Below are 16 films that contain titanium. Their surface energy and mean nearest-neighbour distance were computed at the MACE-MPA-0 level with MACE.

```
crystal,crystal structure,film,surface energy (J/m²),mean nearest-neighbour distance (Å)
TiGa3(100),I4/mmm,3.8 Å,1.236,2.683
TiTaRu2(100),Pmma,6.6 Å,2.030,2.656
Ti2AlAs(100),Imm2,3.4 Å,1.261,2.574
TiFe2Sn(110),Heusler,8.4 Å,1.855,2.572
TiSiGe(001),C2/c,8.6 Å,1.482,2.568
TiNbSi4(110),F222,4.1 Å,1.871,2.516
TiNiGe2(100),Pmn2_1,5.8 Å,1.206,2.485
Ti2CoNiSi2(100),Pmn2_1,7.3 Å,2.542,2.356
Ti2CoPtSi2(010),P2_1/m,3.7 Å,2.194,2.350
TiNbAlC(11-20),P-6m2,6.2 Å,2.338,2.240
HfTiC2(11-20),R-3m,4.8 Å,3.292,2.137
Ti3NbN4(110),P4/mmm,4.3 Å,1.376,2.128
HfTi2CN2(110),I4/mmm,6.6 Å,1.628,2.120
Ti2CN(110),P4/mmm,4.2 Å,2.094,2.102
TiO(11-20),WC type,8.4 Å,1.401,2.067
ZrTiO4(010),Pc,5.0 Å,0.704,1.928
```

Sorting by the mean nearest-neighbour distance does not put the surface energy in any clear order. The two quantities appear unrelated here.